Poisson's ratio, bulk modulus, linear thermal expansion coefficient at 300 K and shear modulus of crystals with the half-Heusler structure: calculated values

For 18 crystals with the half-Heusler structure, the Poisson's ratio, bulk modulus, linear thermal expansion coefficient at 300 K and shear modulus given here were obtained from calculations with PET-OMAD-S, performed in UPET.

```
crystal  Poisson's ratio  bulk modulus (GPa)  linear thermal expansion at 300 K (×10⁻⁶/K)  shear modulus (GPa)
RbKTe               0.28                  12                                        28.57                  6.2
AlCuAg              0.46                  94                                        15.22                  8.7
NaLiSe              0.34                  30                                        23.31                 10.8
YZnPb               0.40                  55                                        31.45                 12.2
MgAuSb              0.35                  70                                        18.50                 22.8
ZrRuSb              0.41                 131                                         8.12                 24.7
MgCuBi              0.28                  59                                        21.49                 30.0
LiInGe              0.22                  46                                        20.20                 31.0
LiInSi              0.23                  51                                        17.69                 33.5
LiMgAs              0.23                  51                                        15.36                 33.9
MgPtSb              0.34                  95                                        13.17                 34.7
ScAuSi              0.34                 123                                         9.02                 44.3
TiPdGe              0.34                 138                                         8.94                 49.2
YNiBi               0.25                  87                                        12.39                 53.3
YNiSb               0.25                  97                                        10.64                 58.0
ZrNiSn              0.27                 125                                         9.20                 69.5
TiCoSb              0.29                 151                                         8.70                 71.8
HfNiSi              0.28                 157                                         7.15                 83.2
```

The linear thermal expansion coefficient at 300 K and the shear modulus vary largely in opposite directions: a larger linear thermal expansion coefficient at 300 K usually coincides with a lower shear modulus. A counterexample is provided by YNiBi and ZrRuSb. With a linear thermal expansion coefficient at 300 K of 12.39 ×10⁻⁶/K, YNiBi exceeds the 8.12 ×10⁻⁶/K of ZrRuSb in this respect, yet its shear modulus is higher: 53.3 GPa, as opposed to 24.7 GPa for ZrRuSb.

The values of the shear modulus span the interval between 6.2 GPa, found for RbKTe, and 83.2 GPa, found for HfNiSi. A comparison of averages gives a mean shear modulus of 66.0 GPa for the 4 crystals that contain nickel, against 29.6 GPa for all other entries.